Using UPET 0.3.1 and PET-OMAD-S, I worked out the volume per atom, formation energy and density of 14 crystals with the antifluorite structure. The results are gathered in the table.

<table>
<tr><th>crystal</th><th>volume per atom (Å³)</th><th>formation energy (eV/atom)</th><th>density (g/cm³)</th></tr>
<tr><td>Mg2Si</td><td>21.061</td><td>−0.163</td><td>2.0</td></tr>
<tr><td>Ca2Si</td><td>29.638</td><td>−0.466</td><td>2.0</td></tr>
<tr><td>Be2Si</td><td>12.150</td><td>0.219</td><td>2.1</td></tr>
<tr><td>Mg2C</td><td>13.332</td><td>0.241</td><td>2.5</td></tr>
<tr><td>K2Te</td><td>44.165</td><td>−1.001</td><td>2.6</td></tr>
<tr><td>Mg2Cd</td><td>24.895</td><td>0.045</td><td>3.6</td></tr>
<tr><td>Mg2Sn</td><td>25.489</td><td>−0.217</td><td>3.6</td></tr>
<tr><td>Al2Pd</td><td>17.026</td><td>−0.600</td><td>5.2</td></tr>
<tr><td>Ge2Sn</td><td>24.954</td><td>0.353</td><td>5.9</td></tr>
<tr><td>In2Sn</td><td>29.918</td><td>0.055</td><td>6.4</td></tr>
<tr><td>Al2Au</td><td>18.042</td><td>−0.441</td><td>7.7</td></tr>
<tr><td>In2Au</td><td>23.301</td><td>−0.241</td><td>10.1</td></tr>
<tr><td>In2Pt</td><td>21.584</td><td>−0.466</td><td>10.9</td></tr>
<tr><td>Ir2P</td><td>14.135</td><td>−0.450</td><td>16.3</td></tr>
</table>

If I sort the table by volume per atom, K2Te comes out on top at 44.165 Å³ and Be2Si at the bottom at 12.150 Å³. I looked for a link between the volume per atom and the formation energy in these crystals and did not find a clear one. Here only one element changes, going down a group, and the volume per atom climbs at each step: Be2Si 12.150 Å³, Mg2Si 21.061 Å³, Ca2Si 29.638 Å³.